## Table of distance to the site's neighbours, density of states near the Fermi level and change in volume per atom for point defects in crystals that contain silicon

I used the unnamed code with PBEsol to calculate the distance to the site's neighbours, density of states near the Fermi level and change in volume per atom for 12 point defects in crystals that contain silicon. The table gives the values I obtained.

| crystal | crystal structure | defect | mean distance to neighbours (Å) | DOS within 0.4 eV of the Fermi level (states/eV per atom) | change in volume (%) |
|---|---|---|---|---|---|
| CoNiPt2Si4 | Pm | Al-doped, cell of 32 atoms | 2.58 | 0.28 | 1.8 |
| MgSi | P-1 | Pb-doped, cell of 36 atoms | 3.00 | 0.30 | 2.0 |
| Pd4SiGe3 | P2_1/m | 12.5% Au | 2.78 | 0.30 | 2.0 |
| TiSiGe | Fdd2 | 8.33% Zr | 2.77 | 0.36 | 1.4 |
| ZrTiCoSi2 | I-4m2 | 11.1% Ta | 2.56 | 0.86 | 0.4 |
| LaFeSi | P4/nmm | Zn-doped, cell of 24 atoms | 2.45 | 0.78 | 0.7 |
| Ti2WMoSi4 | Pmm2 | 6.25% Ge, +1.5% biaxial strain in the (001) plane | 2.78 | 0.45 | 0.5 |
| Nb5Si3 | P6_3/mcm | 5% Hf | 2.68 | 0.73 | 0.6 |
| Pt2SiGe | Pm | 12.5% Sb | 2.77 | 0.29 | 1.7 |
| Ta2W2Si7Ge | Cm | 3.57% As | 2.68 | 0.24 | 0.4 |
| Si6GeC5 | Pmm2 | 8.33% Ga | 1.99 | 0.04 | 1.5 |
| Si3C2 | Cm | 4.17% B | 1.66 | 0.08 | -1.9 |

I found the highest density of states near the Fermi level for ZrTiCoSi2 with 11.1% Ta, at 0.86 states/eV per atom, while the lowest belongs to Si6GeC5 with 8.33% Ga, at 0.04 states/eV per atom. For these crystals, knowing the distance to the site's neighbours does not tell me much about the density of states near the Fermi level.

Al-doped CoNiPt2Si4 and ZrTiCoSi2 with 11.1% Ta have nearly the same distance to the site's neighbours (2.58 Å and 2.56 Å), but their densities of states near the Fermi level are clearly different, at 0.28 states/eV per atom and 0.86 states/eV per atom. For the 5 crystals that contain germanium, I got a mean density of states near the Fermi level of 0.25 states/eV per atom, compared with 0.50 states/eV per atom for all other crystals in the table.